**Computed distance to the site's neighbours, maximum gap near the Fermi level and change in volume per atom for point defects in crystals that contain selenium**

The table below lists the distance to the site's neighbours, maximum gap near the Fermi level and change in volume per atom of 14 point defects in crystals that contain selenium. All values were calculated with PBE in VASP.

```
crystal	crystal structure	defect	mean distance to neighbours (Å)	max. gap near the Fermi level (eV)	change in volume (%)
AlAgSeS	Cc	12.5% Si	2.3720	1.12	0.578
Zn2SeS	Pmn2_1	12.5% As	2.4136	1.25	0.889
Ga4Ag4TeSeS6	P1	25% Mg	2.4811	0.87	1.280
Zn4SeS3	Pm	6.25% Ga	2.5206	1.31	1.475
Cd3SeS2	P3m1	Mn-doped, cell of 36 atoms	2.5259	0.26	-0.988
Cd4SeS3	P3m1	6.25% In	2.5773	0.47	1.162
CdSe	Cmc2_1	25% As, −0.8% biaxial strain in the (11-20) plane	2.6256	0.34	-1.226
Mg3Se2S	P3m1	Cl-doped, cell of 24 atoms	2.6956	2.28	2.604
Y2MgSe4	spinel	12.5% Hf	2.7221	1.24	-1.841
Zn3CdTeSe3	Pmm2	Cl-doped, cell of 32 atoms	2.7634	0.67	1.587
Mg2Hg2Te3Se	Pmm2	8.33% Sb	2.7791	0.28	-0.139
MgZnSe2	P3m1	Br-doped, cell of 32 atoms	2.7866	1.34	2.268
HgCdSe2	P-4m2	Sb-doped, +0.5% biaxial strain in the (001) plane, cell of 32 atoms	2.8089	0.43	1.233
KNaSe	half-Heusler	25% Sr	3.0126	1.54	3.325
```

Crystals with a larger maximum gap near the Fermi level generally also had a larger change in volume per atom. An exception to this tendency was Y2MgSe4 with 12.5% Hf: its maximum gap near the Fermi level was larger than that of Sb-doped HgCdSe2 (1.24 eV against 0.43 eV), yet its change in volume per atom was smaller (-1.841 % against 1.233 %).

The tendency was also broken by Zn2SeS with 12.5% As, whose maximum gap near the Fermi level of 1.25 eV was larger than the 0.67 eV of Cl-doped Zn3CdTeSe3, even though its change in volume per atom was smaller, at 0.889 % compared with 1.587 % for Cl-doped Zn3CdTeSe3. The change in volume per atom was largest for KNaSe with 25% Sr, at 3.325 %, and smallest for Y2MgSe4 with 12.5% Hf, at -1.841 %.